### Computed values for crystals of the CsCl type: Debye temperature and lattice parameter a

Calculations with PBEsol in GPAW gave the Debye temperature and lattice parameter a of 15 crystals of the CsCl type. The table below shows the results.

| crystal | elastic Debye temperature (K) | a (Å) |
|---|---|---|
| SrMg | 218.7 | 4.13 |
| SrCd | 185.1 | 3.98 |
| InBr | 138.0 | 3.87 |
| PtBi | 143.7 | 3.47 |
| PtSn | 82.9 | 3.32 |
| HfPt | 181.4 | 3.29 |
| ZrRu | 388.4 | 3.23 |
| NbMo | 396.5 | 3.19 |
| MgRh | 396.4 | 3.09 |
| AlRh | 482.9 | 2.98 |
| AlRu | 528.0 | 2.98 |
| CoGe | 292.0 | 2.89 |
| AlNi | 525.0 | 2.87 |
| VMn | 609.4 | 2.85 |
| AlCo | 635.9 | 2.83 |

AlCo has the highest Debye temperature in the table (635.9 K). The lowest belongs to PtSn (82.9 K). The table shows a tendency. The higher the Debye temperature, the smaller the lattice parameter a, in most cases. The tendency does not hold for SrMg and PtSn. The Debye temperature of SrMg is higher: 218.7 K against 82.9 K. But its lattice parameter a is larger: 4.13 Å against 3.32 Å. The 4 crystals that contain aluminium have a mean Debye temperature of 543.0 K. The others have a mean of 275.7 K.